## Table of net spin moments per atom for crystals that contain vanadium

The net spin moments per atom shown here for 15 crystals that contain vanadium come from SCAN calculations run in VASP 6.6.1. The structures used here come from an earlier relaxation with PBEsol. The mean atomic mass column comes straight from the chemical formula, not from the calculations.

```
crystal            net moment per atom (μB)  mean atomic mass (u)
VAlC2 (P3m1)                           0.04                 25.49
VAl6GaO12 (R3)                         0.10                 23.73
Ti6VSiC4 (P-6m2)                       0.10                 34.52
Sr3VMnO8 (R3m)                         0.15                 38.21
HfVO4 (P-4m2)                          0.17                 48.90
HfVSe4 (Pc)                            0.17                 90.89
VSnSe4 (Pc)                            0.20                 80.92
VPbO3 (P4mm)                           0.20                 61.23
HfV3O8 (Pm)                            0.25                 38.28
TiNbV2O8 (Cmm2)                        0.25                 30.89
TaVO4 (I4_1md)                         0.33                 49.31
NbVO4 (P2_1/m)                         0.33                 34.64
VAlO3 (R32)                            0.40                 25.18
Li2VSe2 (Fmm2)                         0.60                 44.55
NdV2PbO5 (P4/mmm)                      0.70                 59.26
```

At 0.70 μB, the net spin moment per atom of NdV2PbO5 is the largest net spin moment per atom here. The smallest net spin moment per atom is that of VAlC2, at 0.04 μB. In this table, the net spin moment per atom and the mean atomic mass don't seem to be related in any clear way.